**Results for nitrogen-doped crystals: maximum gap near the Fermi level and maximum atomic spin moment**

In this table you will find 13 nitrogen-doped crystals. I computed their maximum gap near the Fermi level and maximum atomic spin moment with HSE06@PBE, running GPAW. These values rest on structures that had already been relaxed, using r2SCAN rather than the present method.

```
crystal   crystal structure                     defect  max. gap near the Fermi level (eV)  max. spin moment of an atom (μB)
CaCO3                  R-3c  N-doped, cell of 40 atoms                               3.481                              0.28
LiGaO2                 R-3m  N-doped, cell of 28 atoms                               2.796                              0.25
Y2TaNbO8                 C2  N-doped, cell of 24 atoms                               2.929                              0.25
GeSn3O8                Pmmm  N-doped, cell of 24 atoms                               2.605                              0.30
GeO2                   Pbcn  N-doped, cell of 24 atoms                               3.305                              0.30
SnS2                  Fd-3m  N-doped, cell of 24 atoms                               1.670                              0.28
LiAsO3                  R-3  N-doped, cell of 40 atoms                               3.228                              0.30
SrSnO3                 Imma  N-doped, cell of 40 atoms                               2.186                              0.28
SiO2                  I-42d  N-doped, cell of 24 atoms                               3.609                              0.29
AlInO3                  R32  N-doped, cell of 40 atoms                               2.153                              0.25
Li3PO4               Pmn2_1  N-doped, cell of 32 atoms                               4.062                              0.27
Rb2MoO4                C2/m  N-doped, cell of 28 atoms                               2.909                              0.26
NaIO4                I4_1/a  N-doped, cell of 24 atoms                               2.556                              0.30
```

I find the largest maximum gap near the Fermi level for N-doped Li3PO4, at 4.062 eV, and the smallest for N-doped SnS2, at 1.670 eV. Here maximum gap near the Fermi level and maximum atomic spin moment do not follow each other in any obvious way. Of the crystals in the table, 3 contain tin. Their mean maximum gap near the Fermi level is 2.154 eV, against 3.103 eV for the remaining ones.